# Computed band gaps for crystals of space group R3c

For 10 crystals of space group R3c I ran r2SCAN calculations in the unnamed code to get the band gaps. The values are in the table. The structures are not relaxed at this level. I took them from a PBE relaxation done beforehand. The mean atomic mass is fixed by the formula, so it is not part of the calculated results.

<table>
<tr><th>crystal</th><th>band gap (eV)</th><th>mean atomic mass (u)</th></tr>
<tr><td>LiNbO3</td><td>3.95</td><td>29.57</td></tr>
<tr><td>VCrO3</td><td>0.00</td><td>30.19</td></tr>
<tr><td>AlInO3</td><td>2.91</td><td>37.96</td></tr>
<tr><td>CoRuO3</td><td>0.00</td><td>41.60</td></tr>
<tr><td>TiInO3</td><td>0.00</td><td>42.14</td></tr>
<tr><td>GaInO3</td><td>2.10</td><td>46.51</td></tr>
<tr><td>AlBiO3</td><td>3.33</td><td>56.79</td></tr>
<tr><td>ScBiO3</td><td>3.53</td><td>60.39</td></tr>
<tr><td>RuBiO3</td><td>0.00</td><td>71.61</td></tr>
<tr><td>GaInSe3</td><td>0.00</td><td>84.29</td></tr>
</table>

There is no clear trend linking the mean atomic mass to the band gap across these rows.